# Calculated volume per atom, density of states near the Fermi level and density of crystals that contain selenium

For 9 crystals that contain selenium, the volume per atom, density of states near the Fermi level and density were calculated with LDA in GPAW, and the results are collected in the following table.

| crystal | volume per atom (Å³) | DOS within 0.2 eV of the Fermi level (states/eV per atom) | density (g/cm³) |
|---|---|---|---|
| GeSe2 (CdI2 type) | 21.407 | 0.3 | 6.0 |
| GaCuSe2 (Pmn2_1) | 21.157 | 0.0 | 5.7 |
| ReMoSe4 (P-6m2) | 18.975 | 0.5 | 8.7 |
| VSe (WC type) | 14.648 | 0.8 | 7.4 |
| ScCoTeSe (P3m1) | 17.830 | 0.8 | 7.2 |
| InTlSe2 (I4/mcm) | 25.792 | 0.3 | 7.7 |
| CoSe (rock salt) | 13.853 | 1.2 | 8.3 |
| AuSe3 (P4/mmm) | 20.856 | 0.4 | 8.6 |
| NbSe2 (P6_3/mmc) | 19.955 | 0.8 | 7.0 |

At one end of the range lies CoSe, with a density of states near the Fermi level of 1.2 states/eV per atom, and at the other end lies GaCuSe2, with a density of states near the Fermi level of 0.0 states/eV per atom. As a rule, though not without exceptions, the crystals with the higher densities of states near the Fermi level are those with the smaller volumes per atom. Comparison of InTlSe2 with GaCuSe2 shows a departure from this pattern. The density of states near the Fermi level of InTlSe2 is higher (0.3 states/eV per atom compared with 0.0 states/eV per atom), whereas its volume per atom is larger (25.792 Å³ compared with 21.157 Å³).